Band gaps for a set of crystals that contain nitrogen

Calculations with GPAW 26.7.0 at the SCAN level have now been completed for 14 crystals that contain nitrogen, and the table gives their band gaps. Before these calculations, all structures were relaxed with PBE. The mean atomic mass is not a calculated result but follows from the formula.

| crystal | mean atomic mass (u) | band gap (eV) |
|---|---|---|
| LiCNO (R3m) | 12.24 | 5.20 |
| Al2GaN3 (P3m1) | 27.62 | 3.43 |
| NaNO2 (Imm2) | 17.25 | 2.86 |
| ZnSiN2 (R-3m) | 30.37 | 2.63 |
| ScGaN2 (R-3m) | 35.67 | 1.92 |
| ScInN2 (P3m1) | 46.95 | 1.63 |
| Ga5InN6 (Cm) | 45.62 | 1.47 |
| ScAlN2 (P4/mmm) | 24.99 | 1.22 |
| AlGaIn2N4 (P-42m) | 47.80 | 0.99 |
| GaInN2 (Pmn2_1) | 53.14 | 0.58 |
| GaInAsN (P3m1) | 68.37 | 0.00 |
| TaN (WC type) | 97.48 | 0.00 |
| TiN (rock salt) | 30.94 | 0.00 |
| HfTa2N3 (P-3m1) | 97.07 | 0.00 |

The mean atomic mass of ZnSiN2 (30.37 u) is close to that of TiN (30.94 u), but the band gap is not: 2.63 eV compared with 0.00 eV. Crystals with a higher mean atomic mass mostly have a smaller band gap, though not in every case.

For AlGaIn2N4 and TiN, things go the other way: AlGaIn2N4 leads in mean atomic mass with 47.80 u against 30.94 u, but its band gap is larger, at 0.99 eV compared with 0.00 eV. Another exception concerns ScGaN2 and ScAlN2. With 35.67 u against 24.99 u, ScGaN2 has the higher mean atomic mass of the two, but its band gap (1.92 eV) is larger than that of ScAlN2 (1.22 eV).